## Distance to the site's neighbours and change in volume per atom calculated for point defects in crystals that contain silicon

MACE 0.3.16 calculations at the MACE-MPA-0 level were carried out for 13 point defects in crystals that contain silicon, and the resulting distance to the site's neighbours and change in volume per atom are tabulated below.

| crystal | crystal structure | defect | mean distance to neighbours (Å) | change in volume (%) |
|---|---|---|---|---|
| HfVSi | P4/nmm | 25% Zr | 2.734 | 0.90 |
| Si5Sn | P2/m | Sb-doped, cell of 24 atoms | 2.652 | −0.23 |
| Si5Ge6Sn | P-4m2 | 10% Al | 2.485 | 1.07 |
| Zr3Ti2Si3 | P6_3/mcm | 25% Hf | 2.760 | 1.69 |
| ZrCuSiAs | P4/nmm | 25% Hf | 2.768 | −0.35 |
| HfSiO4 | I4_1/amd | 25% Na | 2.369 | 4.27 |
| Zr2HfTiSi4 | Pm | 12.5% Ta | 2.723 | −0.91 |
| ZrSiO4 | I4_1/amd | W-doped, cell of 48 atoms | 2.163 | −1.03 |
| SiSn | R3m | P-doped, cell of 30 atoms | 2.536 | −0.61 |
| Si3Sn | C2/m | 12.5% Ga | 2.503 | −1.76 |
| Ta2Si | Ibam | Ge-doped, −1% biaxial strain in the (100) plane, cell of 24 atoms | 2.625 | 0.34 |
| Sc2Si2O7 | C2/m | Sn-doped, cell of 55 atoms | 2.128 | −0.13 |
| K2SiPbTe4 | C2/m | 16.7% Al | 2.873 | 0.27 |

The distance to the site's neighbours ranges from 2.128 Å for Sn-doped Sc2Si2O7 to 2.873 Å for K2SiPbTe4 with 16.7% Al. No systematic connection is found between the distance to the site's neighbours and the change in volume per atom of the crystals listed. The mean distance to the site's neighbours amounts to 2.220 Å among the 3 crystals that contain oxygen and to 2.666 Å among the rest.